## Values of volume per atom, density and formation energy in crystals that contain sulfur

This entry gives the calculated volume per atom, density and formation energy for 8 crystals that contain sulfur, obtained with rev-vdW-DF2 in VASP.

```
crystal,structure,volume per atom (Å³),density (g/cm³),formation energy (eV/atom)
TiSiS2,Pmm2,17.5,3.32,-0.757
Pt2Se3S,P2/m,20.2,9.05,-0.395
Mo2Te2SeS,P-6m2,22.0,7.01,-0.504
ZrMoTe2S2,P-6m2,22.3,6.28,-0.732
GeSnS2,P1,22.8,4.66,-0.493
Sb2AsS2,C2/m,24.2,5.24,-0.263
Ge4Sn4Se7S,P1,25.1,5.58,-0.374
ZnPbS2,P-6m2,28.0,5.00,-0.500
```

At 9.05 g/cm³, the density of Pt2Se3S is the highest in the table. The lowest density belongs to TiSiS2, with 3.32 g/cm³. No clear pattern connects the densities in this table with the formation energies. The 3 crystals that contain selenium have a mean density of 7.21 g/cm³, the others a mean of 4.90 g/cm³.